Electron affinity, mean nearest-neighbour distance, band gap and surface energy, computed for films that contain phosphorus

We calculated electron affinity, mean nearest-neighbour distance, band gap and surface energy for 8 films that contain phosphorus with PBE, using Quantum ESPRESSO, and put the results in the table below.

| crystal | crystal structure | film | electron affinity (eV) | mean nearest-neighbour distance (Å) | band gap (eV) | surface energy (J/m²) |
|---|---|---|---|---|---|---|
| BaCuP(11-20) | P6_3/mmc | 8.5 Å | 2.374 | 2.57 | 0.53 | 0.626 |
| In3SbP2(100) | I-4m2 | 4.4 Å | 3.707 | 2.57 | 1.01 | 0.366 |
| Ga2In3P5(100) | I-4m2 | 8.2 Å | 3.911 | 2.46 | 1.28 | 0.613 |
| Al2SbP(11-20) | R3m | 12.4 Å | 4.231 | 2.45 | 0.65 | 0.516 |
| GaInAsP(010) | Cm | 8.3 Å | 3.910 | 2.45 | 1.16 | 0.528 |
| SrZnPF(100) | P4/nmm | 8.1 Å | 2.567 | 2.40 | 1.30 | 0.666 |
| Al2InP3(100) | Cmc2_1 | 6.0 Å | 4.480 | 2.37 | 1.35 | 0.802 |
| Al2PN(100) | P-4m2 | 5.3 Å | 4.413 | 2.03 | 0.23 | 1.151 |

Of all the crystals listed, Al2InP3(100) comes out with the largest band gap, 1.35 eV, while Al2PN(100) has the smallest, 0.23 eV. There's no obvious trend connecting band gap with mean nearest-neighbour distance in these data. The 4 crystals that contain indium have a mean band gap of 1.20 eV, the rest 0.68 eV.